## Calculated gap between filled and empty levels and maximum atomic spin moment of point defects in crystals that contain oxygen

Listed here are 11 point defects in crystals that contain oxygen with their gap between filled and empty levels and maximum atomic spin moment, all calculated at the r2SCAN+D3(BJ) level using the unnamed code. The geometries used here come from an earlier relaxation with HSE06.

```json
[
  {"crystal": "KZn2BBr2O3", "crystal structure": "R32", "defect": "As-doped, cell of 36 atoms", "gap between filled and empty levels (eV)": 1.148, "max. spin moment of an atom (μB)": 0.25},
  {"crystal": "InAgSe2O8", "crystal structure": "C2/m", "defect": "F-doped, cell of 48 atoms", "gap between filled and empty levels (eV)": 0.425, "max. spin moment of an atom (μB)": 0.39},
  {"crystal": "Cd5S4O", "crystal structure": "I-4m2", "defect": "P-doped, cell of 30 atoms", "gap between filled and empty levels (eV)": 0.300, "max. spin moment of an atom (μB)": 0.42},
  {"crystal": "ZnAlNO", "crystal structure": "Pca2_1", "defect": "C-doped, cell of 32 atoms", "gap between filled and empty levels (eV)": 0.917, "max. spin moment of an atom (μB)": 0.45},
  {"crystal": "CaAl2O4", "crystal structure": "P2_1/m", "defect": "Ag-doped, cell of 28 atoms", "gap between filled and empty levels (eV)": 0.847, "max. spin moment of an atom (μB)": 0.45},
  {"crystal": "TiBi2O5", "crystal structure": "Cmc2_1", "defect": "P-doped, cell of 32 atoms", "gap between filled and empty levels (eV)": 0.906, "max. spin moment of an atom (μB)": 0.47},
  {"crystal": "CaTa4O11", "crystal structure": "P6_322", "defect": "P-doped, cell of 32 atoms", "gap between filled and empty levels (eV)": 1.347, "max. spin moment of an atom (μB)": 0.53},
  {"crystal": "LiNbO3", "crystal structure": "R3c", "defect": "La-doped, cell of 40 atoms", "gap between filled and empty levels (eV)": 1.006, "max. spin moment of an atom (μB)": 0.59},
  {"crystal": "BaTiO3", "crystal structure": "R3m", "defect": "Ge-doped, cell of 35 atoms", "gap between filled and empty levels (eV)": 1.153, "max. spin moment of an atom (μB)": 0.67},
  {"crystal": "Y2O3", "crystal structure": "Ia-3", "defect": "far pair of Au dopants, cell of 40 atoms", "gap between filled and empty levels (eV)": 0.685, "max. spin moment of an atom (μB)": 0.88},
  {"crystal": "SrRuTeO6", "crystal structure": "P312", "defect": "Te interstitial, cell of 28 atoms", "gap between filled and empty levels (eV)": 0.350, "max. spin moment of an atom (μB)": 1.23}
]
```

At the top end, P-doped CaTa4O11 reaches a gap between filled and empty levels of 1.347 eV, and at the bottom end P-doped Cd5S4O has 0.300 eV. The values give no clear sign that gap between filled and empty levels and maximum atomic spin moment are connected in this set.